Results for hafnium-doped crystals: change in volume per atom, substitution energy and distance to the site's neighbours

The following table holds the change in volume per atom, substitution energy and distance to the site's neighbours of 8 hafnium-doped crystals. All values come from calculations with MACE-MPA-0 in MACE.

| crystal | crystal structure | defect | change in volume (%) | substitution energy (eV) | mean distance to neighbours (Å) |
|---|---|---|---|---|---|
| Au | fcc | Hf-doped, cell of 27 atoms | 0.3 | -1.79 | 2.92 |
| Ta2NbN3 | P3 | Hf-doped, cell of 36 atoms | 0.8 | -1.12 | 2.07 |
| NbAs | I4_1md | Hf-doped, cell of 36 atoms | 0.7 | -0.49 | 2.66 |
| YOs2 | P6_3/mmc | Hf-doped, cell of 36 atoms | -0.6 | -0.14 | 3.13 |
| Zr2Ni | I4/mcm | Hf-doped, cell of 24 atoms | -0.2 | -0.04 | 3.16 |
| Ti3SeS2 | Cm | Hf-doped, cell of 36 atoms | 1.0 | 0.11 | 2.57 |
| TaSi2 | P6_422 | Hf-doped, cell of 27 atoms | 1.1 | 0.27 | 2.73 |
| Ti3Al | P6_3/mmc | Hf-doped, −2.25% biaxial strain in the (0001) plane, cell of 24 atoms | 0.7 | 0.51 | 2.86 |

In most cases a larger change in volume per atom comes with a smaller distance to the site's neighbours. A comparison of Hf-doped TaSi2 and Hf-doped Ta2NbN3 runs against this tendency. Hf-doped TaSi2 has the larger change in volume per atom of the two (1.1 % against 0.8 %), while its distance to the site's neighbours (2.73 Å) is larger than that of Hf-doped Ta2NbN3 (2.07 Å). Hf-doped Zr2Ni has the largest distance to the site's neighbours in the table (3.16 Å), and Hf-doped Ta2NbN3 has the smallest distance to the site's neighbours (2.07 Å).